**Table of effective electron mass and mean nearest-neighbour distance for crystals that contain sulfur**

Calculations with rSCAN in VASP gave the effective electron mass and mean nearest-neighbour distance of 10 crystals that contain sulfur, which the table reports. The calculations do not determine the mean atomic mass, which the formula gives.

\begin{tabular}{lrrrr}
\hline
crystal & structure & electron mass (mₑ) & mean atomic mass (u) & mean nearest-neighbour distance (Å) \\
\hline
CdPbS2 & P3m1 & 0.422 & 95.93 & 2.62 \\
Tl3AsS3 & R3m & 0.430 & 112.03 & 2.59 \\
GeSnSeS3 & P1 & 0.376 & 61.08 & 2.28 \\
Sc2SO2 & I4/mmm & 5.138 & 30.79 & 2.26 \\
MgZnSeS & P3m1 & 0.206 & 50.18 & 2.41 \\
BaCa2PbBiSbS & I4mm & 0.318 & 112.50 & 2.92 \\
Mg2Cd2SeS3 & Amm2 & 0.214 & 56.07 & 2.49 \\
MgZn3Se2S2 & P3m1 & 0.181 & 55.31 & 2.40 \\
HgPbS2 & R-3m & 0.193 & 117.98 & 2.84 \\
Ba2Ca2BiSbS & I4mm & 0.223 & 102.52 & 3.03 \\
\hline
\end{tabular}

- The mean nearest-neighbour distance ranges from 2.26 Å for Sc2SO2 to 3.03 Å for Ba2Ca2BiSbS.
- Across the table, the mean atomic mass mostly increases with the mean nearest-neighbour distance.
- MgZnSeS and GeSnSeS3 depart from this tendency. The mean nearest-neighbour distance of MgZnSeS is larger (2.41 Å against 2.28 Å), but its mean atomic mass is lower (50.18 u against 61.08 u).
- The comparison of Ba2Ca2BiSbS with HgPbS2 gives a further exception. Although the mean nearest-neighbour distance of Ba2Ca2BiSbS is larger (3.03 Å against 2.84 Å), its mean atomic mass is lower than that of HgPbS2 (102.52 u against 117.98 u).